Listed here are 9 point defects in crystals that contain silver together with their maximum atomic spin moment and maximum gap near the Fermi level. All values were obtained from HSE06 calculations carried out in the unnamed code. The geometries come from an earlier relaxation with r2SCAN.

```
crystal     crystal structure                      defect  max. spin moment of an atom (μB)  max. gap near the Fermi level (eV)
Mg2InAgTe4              I-42m  Pb-doped, cell of 40 atoms                              0.13                                 0.9
InAg2BiS4              Pmn2_1  Sn-doped, cell of 32 atoms                              0.14                                 0.9
GaAgO2                 Pna2_1  Cd-doped, cell of 32 atoms                              0.23                                 1.0
Ag3SeNO3                  R3c   P-doped, cell of 32 atoms                              0.30                                 1.5
Ag2O3                    Fdd2  Pd-doped, cell of 30 atoms                              0.58                                 1.5
In5AgSe4S4              P-42m   N-doped, cell of 28 atoms                              0.75                                 1.1
MgInAg2F7                Imma  Ti-doped, cell of 44 atoms                              0.77                                 2.5
AlCd2AgTe4               Amm2                      25% Fe                              3.54                                 1.1
ZnAg2I4                Pmn2_1  Fe-doped, cell of 28 atoms                              3.63                                 3.1
```

As a rule, though with some exceptions, the maximum atomic spin moment is larger for crystals whose maximum gap near the Fermi level is larger. Against this tendency, the maximum atomic spin moment of P-doped Ag3SeNO3 is smaller than that of N-doped In5AgSe4S4, 0.30 μB as opposed to 0.75 μB, even though P-doped Ag3SeNO3 has the larger maximum gap near the Fermi level of the two (1.5 eV as opposed to 1.1 eV).